## Table of density of states near the Fermi level, mean nearest-neighbour distance and density for crystals that contain nitrogen

The density of states near the Fermi level, mean nearest-neighbour distance and density given here for 11 crystals that contain nitrogen are calculated values, obtained with optB88-vdW in CP2K. Unlike the other columns, the mean atomic mass is derived directly from the formula rather than calculated.

```
crystal	structure	DOS within 0.2 eV of the Fermi level (states/eV per atom)	mean nearest-neighbour distance (Å)	density (g/cm³)	mean atomic mass (u)
AlB3Sb2N2	Pmm2	0.094	1.7004	4.394	41
B4Sb2PN	R3m	0.098	1.9402	4.919	41
ZrTiN2	R-3m	0.411	2.1919	6.388	42
Ga2PN	R3m	0.080	2.0976	4.691	46
Ti2Mo2CN	Imm2	0.898	2.0479	6.800	52
ZrNbN2	P4/mmm	0.462	2.2548	7.678	53
AlInSb2N4	P3m1	0.438	2.1181	5.476	55
In2PN	P3m1	0.135	2.3071	5.364	69
AlInSbN	P3m1	0.225	2.1782	5.124	69
HfN	rock salt	0.307	2.2631	13.789	96
WN	WC type	0.533	2.2010	15.928	99
```

The highest density of states near the Fermi level in the table is found for Ti2Mo2CN (0.898 states/eV per atom), the lowest for Ga2PN (0.080 states/eV per atom). In most cases, the density of states near the Fermi level is higher where the density is higher.

The tendency is not followed by HfN and Ti2Mo2CN. Although the density of HfN is higher (13.789 g/cm³ against 6.800 g/cm³), its density of states near the Fermi level is lower than that of Ti2Mo2CN (0.307 states/eV per atom against 0.898 states/eV per atom). A mean density of states near the Fermi level of 0.104 states/eV per atom is found for the 3 crystals that contain phosphorus. The others average 0.421 states/eV per atom.